Mean nearest-neighbour distance, electron affinity, band gap and surface energy for a set of films that contain sulfur

For 7 films that contain sulfur, the mean nearest-neighbour distance, electron affinity, band gap and surface energy were calculated with r2SCAN+D3(BJ) using the unnamed code. The results are given below.

```
crystal         crystal structure    film  mean nearest-neighbour distance (Å)  electron affinity (eV)  band gap (eV)  surface energy (J/m²)
KYS2(11-20)                  R-3m  10.1 Å                                 2.78                    2.26          2.389                    0.9
LiCuS(11-20)             P6_3/mmc   9.7 Å                                 2.29                    3.09          2.588                    0.9
La4S3N2(100)                 Pnnm  10.2 Å                                 2.52                    3.18          1.269                    1.2
Zn2SeS(11-20)                P3m1   7.8 Å                                 2.31                    3.29          2.975                    0.6
ZnCd2Se2S(100)              I-4m2   6.3 Å                                 2.47                    3.85          1.989                    0.6
CdSO4(100)                 Pmn2_1   9.8 Å                                 1.60                    4.33          3.589                    0.6
Ag2GeTeS2(010)               Imm2   5.9 Å                                 2.35                    4.41          0.705                    0.4
```

Where the surface energy is higher, the electron affinity is usually smaller. The tendency does not hold for La4S3N2(100) and KYS2(11-20). Although La4S3N2(100) has the higher surface energy, 1.2 J/m² compared with 0.9 J/m², its electron affinity of 3.18 eV is larger than the 2.26 eV of KYS2(11-20). Ag2GeTeS2(010) shows the largest electron affinity, 4.41 eV, while KYS2(11-20) shows the smallest electron affinity, 2.26 eV.